Here we look at 10 point defects in crystals that contain tantalum. For each one, the substitution energy, distance to the site's neighbours and density of states near the Fermi level were computed with PBEsol, using VASP 6.6.1, and the results are collected in the table.

| crystal | crystal structure | defect | substitution energy (eV) | mean distance to neighbours (Å) | DOS within 0.4 eV of the Fermi level (states/eV per atom) |
|---|---|---|---|---|---|
| ZrTiTaN3 | P3m1 | W-doped, cell of 24 atoms | 1.884 | 2.1936 | 0.37 |
| TiTa2MoC2 | P3m1 | Mn-doped, cell of 24 atoms | 1.265 | 2.0041 | 0.47 |
| TaNb2N3 | Cmcm | H-doped, cell of 24 atoms | 3.189 | 2.1889 | 0.34 |
| Ta3WMo3 | R3m | Ti-doped, −2.25% biaxial strain in the (0001) plane, cell of 28 atoms | -0.044 | 2.9168 | 0.53 |
| TaCr3CN3 | P3m1 | B-doped, cell of 32 atoms | 0.531 | 2.1722 | 0.51 |
| TiTa2C3 | I4/mmm | Zr-doped, cell of 30 atoms | 0.292 | 2.2644 | 0.31 |
| Ta4W2CN5 | Pm | S-doped, cell of 24 atoms | 2.863 | 2.3579 | 0.32 |
| TiTaAl2 | Cmmm | Hf-doped, cell of 36 atoms | -0.142 | 2.8664 | 0.64 |
| TaSiC2 | P3m1 | Al-doped, cell of 36 atoms | -0.260 | 2.0445 | 0.27 |
| Sc3Ta3Al2N2 | Amm2 | In-doped, cell of 30 atoms | 0.078 | 2.9899 | 0.55 |

Scanning the substitution energy column, you will find the largest value for H-doped TaNb2N3, at 3.189 eV, and the smallest for Al-doped TaSiC2, at -0.260 eV. It is worth checking whether substitution energy and density of states near the Fermi level are related. In this table they show no clear connection. The defects here are neutral, and their energies are for atoms exchanged with the pure elements.